Computed density of states near the Fermi level and maximum atomic spin moment of point defects in crystals that contain manganese

For 18 point defects in crystals that contain manganese, the density of states near the Fermi level and maximum atomic spin moment were obtained from r2SCAN calculations carried out in the unnamed plane-wave code, and the results are compiled below. Prior to these calculations, all structures were relaxed with PBEsol.

```
crystal,crystal structure,defect,DOS within 0.4 eV of the Fermi level (states/eV per atom),max. spin moment of an atom (μB)
MnFe2Co2,Imm2,"Ir-doped, cell of 35 atoms",0.983,3.02
MnCo7,R-3m,"Al-doped, cell of 32 atoms",0.799,3.16
MnFe2Ni5,C222,"Fe vacancy, cell of 31 atoms",0.668,3.50
Mn6AlCuC2,P4/mmm,"Fe-doped, cell of 40 atoms",0.582,2.70
MnFeNiPt,P4mm,"Ni vacancy, cell of 31 atoms",0.570,3.75
MnInNi2,Heusler,"Mn vacancy, cell of 31 atoms",0.553,3.78
MnFe2Ni6Pd3,Pm,"Fe-on-Pd antisite (next to 2 Fe, 2 Mn, 6 Ni and 2 Pd), cell of 24 atoms",0.548,3.73
MnSe2,Pa-3,"H interstitial, cell of 25 atoms",0.522,3.19
MnNi,CsCl type,"Ag-doped, cell of 32 atoms",0.500,3.69
MnTe2,Pa-3,"As-doped, cell of 24 atoms",0.470,3.62
Mn2GaCo4Si,R-3m,"Mn-on-Si antisite, cell of 32 atoms",0.463,3.04
LaMnSi2,Cmcm,"Mn interstitial, cell of 33 atoms",0.429,2.17
Mn2PtRuP2,Pmn2_1,12.5% Co,0.372,3.39
Mn2NiAuSb2,R3m,"Sb-on-Au antisite, cell of 24 atoms",0.320,4.09
MnCuSb,I-4m2,"Mn vacancy, cell of 23 atoms",0.254,4.11
Ba2MnFeO6,P4/mmm,16.7% F,0.118,3.43
MnInO3,P6_3/mmc,"Sn-doped, cell of 30 atoms",0.115,3.56
LiMg6MnO8,P4/mmm,"O vacancy (next to 4 Mg and 2 Mn), cell of 31 atoms",0.025,3.41
```

With 4.11 μB, the maximum atomic spin moment of the Mn vacancy in MnCuSb is the largest in the set. The smallest maximum atomic spin moment, 2.17 μB, is calculated for the Mn interstitial in LaMnSi2. Within this table, the density of states near the Fermi level shows no systematic dependence on the maximum atomic spin moment. The mean maximum atomic spin moment is 3.76 μB for the 6 members that contain nickel and 3.23 μB for the remainder of the set. Ir-doped MnFe2Co2 and the Mn-on-Si antisite in Mn2GaCo4Si have nearly the same maximum atomic spin moment (3.02 μB and 3.04 μB) but clearly different densities of states near the Fermi level (0.983 states/eV per atom and 0.463 states/eV per atom).